### Crystals of space group P3m1 that contain copper: density of states near the Fermi level and Fermi velocity

The table below lists the density of states near the Fermi level and Fermi velocity of 13 crystals of space group P3m1 that contain copper, calculated with PBE in FLEUR MaX-R8.1. From the formula alone follows the mean atomic mass, so this column is not a calculated result.

| crystal | mean atomic mass (u) | DOS within 0.2 eV of the Fermi level (states/eV per atom) | mean Fermi velocity (×10⁵ m/s) |
|---|---|---|---|
| CuAuSnBi | 147.05 | 0.5 | 7.9 |
| InNiCu | 79.02 | 0.5 | 5.7 |
| V2AlCu | 48.10 | 1.0 | 2.3 |
| CuAg2Sn | 99.50 | 0.4 | 9.2 |
| CuAgIrMo | 114.90 | 0.5 | 5.7 |
| AlCuAg2 | 76.57 | 0.2 | 10.3 |
| InCuAgPd | 98.16 | 0.3 | 8.3 |
| CuPtAsI | 115.11 | 0.6 | 3.6 |
| NiCu2Pt | 95.22 | 1.0 | 3.2 |
| InCu | 89.18 | 0.4 | 8.8 |
| CoNiCu2 | 61.18 | 0.9 | 3.1 |
| NiCuIr | 104.82 | 1.2 | 2.8 |
| CoNiCu | 60.39 | 1.1 | 2.9 |

On the whole, the density of states near the Fermi level runs against the Fermi velocity, with a higher Fermi velocity usually accompanied by a lower density of states near the Fermi level. One case against the tendency: CuAg2Sn, with a higher Fermi velocity than InCuAgPd (9.2 ×10⁵ m/s against 8.3 ×10⁵ m/s), has a density of states near the Fermi level of 0.4 states/eV per atom, which is higher than the 0.3 states/eV per atom of InCuAgPd. For density of states near the Fermi level, the extremes are NiCuIr with 1.2 states/eV per atom and AlCuAg2 with 0.2 states/eV per atom. The 5 crystals that contain nickel have a mean density of states near the Fermi level of 0.9 states/eV per atom, while the others average 0.5 states/eV per atom.